# Crystals of space group C2/m compared by volume per atom and band gap on the k-point mesh

Calculated values only: volume per atom and band gap on the k-point mesh of 13 crystals of space group C2/m, obtained with VASP at the PBE+U level. A gap below 0.1 eV counts as zero. Mean atomic mass follows from the chemical formula alone and is given for comparison.

| crystal | volume per atom (Å³) | mean atomic mass (u) | gap on the k-point mesh (eV) |
|---|---|---|---|
| VTl2O2F | 15.8 | 85 | 0.00 |
| NiWBiO6 | 13.0 | 61 | 0.00 |
| Hf2MnTlF11 | 16.6 | 55 | 4.57 |
| Rb2KMnO3 | 20.4 | 45 | 1.01 |
| Ba2Mn3F10 | 15.3 | 42 | 3.86 |
| V4PbO8 | 14.6 | 41 | 0.91 |
| K2Nb4Ni2O13 | 14.2 | 37 | 2.10 |
| V4Pd2O9F2 | 12.1 | 35 | 0.00 |
| YV3Fe4O12 | 10.8 | 33 | 1.85 |
| Li3CdFe4O8 | 10.2 | 30 | 0.11 |
| Li3NbNi2O6 | 9.3 | 27 | 3.29 |
| Na3LiFe4O8 | 10.7 | 27 | 2.13 |
| Li2MnOF3 | 10.7 | 20 | 1.67 |

Sorting by mean atomic mass puts the crystals roughly, but not strictly, in order of rising volume per atom. NiWBiO6 and Ba2Mn3F10 go against this: NiWBiO6 has the higher mean atomic mass (61 u against 42 u), yet its volume per atom is smaller, 13.0 Å³ against 15.3 Å³.